Calculated values only: maximum atomic spin moment, mean nearest-neighbour distance and degree of spin polarisation near the Fermi level of 11 crystals that contain chromium, obtained with the unnamed code at the PBEsol level.

```
crystal	structure	max. spin moment of an atom (μB)	mean nearest-neighbour distance (Å)	degree of spin polarisation (%)
Zr4CrN5	Immm	2.2	2.206	3.1
CrCoSi2	P2_1	0.3	2.286	10.0
Cr3Fe3Sn2	P-6m2	2.1	2.444	14.8
CrReTe6	P4/m	1.8	2.571	17.8
MnCrBi2	Pnnm	3.3	2.795	21.5
CrTe	NiAs type	3.2	2.760	43.2
ZrCrN2	P-3m1	1.9	2.142	46.7
Hf3CrN4	C2/m	0.9	2.159	53.1
ThCrSe3	Cmcm	3.0	2.625	58.2
Sr2CrO4	I4/mmm	1.5	2.072	89.8
NaCr2S4	P2/m	2.4	2.421	97.8
```

Broadly, where the maximum atomic spin moment is larger, the mean nearest-neighbour distance is larger too. Zr4CrN5 and CrReTe6 go against this: Zr4CrN5 has the larger maximum atomic spin moment (2.2 μB against 1.8 μB), yet its mean nearest-neighbour distance is smaller, 2.206 Å against 2.571 Å. Between Sr2CrO4 (2.072 Å) and MnCrBi2 (2.795 Å) lies the whole spread of mean nearest-neighbour distance in this table.